Summary of net spin moment per atom outside the frozen 4f shells, formation energy and volume per atom for crystals that contain aluminium

The table below lists the net spin moment per atom outside the frozen 4f shells, formation energy and volume per atom of 10 crystals that contain aluminium. All values were calculated with PBE in VASP.

| crystal | structure | net moment per atom, without frozen 4f (μB) | formation energy (eV/atom) | volume per atom (Å³) |
|---|---|---|---|---|
| TmCr4Al8 | I4/mmm | 0.00 | −0.21 | 15.38 |
| HoMn4Al8 | I4/mmm | 0.00 | −0.35 | 15.04 |
| Er2AlFe2Si4 | Cmce | 0.00 | −0.51 | 15.74 |
| TmV4Al8 | I4/mmm | 0.00 | −0.26 | 16.53 |
| NdAl2GaNi2 | Cmcm | 0.00 | −0.59 | 16.72 |
| Tm4Mn3Al16 | P4/mmm | 0.22 | −0.32 | 17.91 |
| Sm6Mg2AlFe3 | P6_3cm | 0.36 | 0.06 | 23.58 |
| ErAl3Co8 | P3m1 | 0.77 | −0.21 | 12.86 |
| Nd2Mn4Al3 | Cmce | 1.20 | −0.03 | 18.49 |
| PrMn2Al2Co | Pmma | 1.27 | −0.13 | 17.85 |

Taking the 4 crystals that contain manganese as one group, their mean net spin moment per atom outside the frozen 4f shells is 0.67 μB. The remaining crystals have a mean of 0.19 μB. The formation energy and the net spin moment per atom outside the frozen 4f shells mostly move in the same direction. A crystal with a higher formation energy usually also has a larger net spin moment per atom outside the frozen 4f shells.

Compare TmCr4Al8 and Tm4Mn3Al16: the formation energy is higher for TmCr4Al8 (−0.21 eV/atom as opposed to −0.32 eV/atom), yet the net spin moment per atom outside the frozen 4f shells of TmCr4Al8 is smaller, at 0.00 μB against 0.22 μB. Another exception is Sm6Mg2AlFe3 compared with PrMn2Al2Co. The formation energy of Sm6Mg2AlFe3 is higher, at 0.06 eV/atom versus −0.13 eV/atom, but its net spin moment per atom outside the frozen 4f shells (0.36 μB) is smaller than that of PrMn2Al2Co (1.27 μB).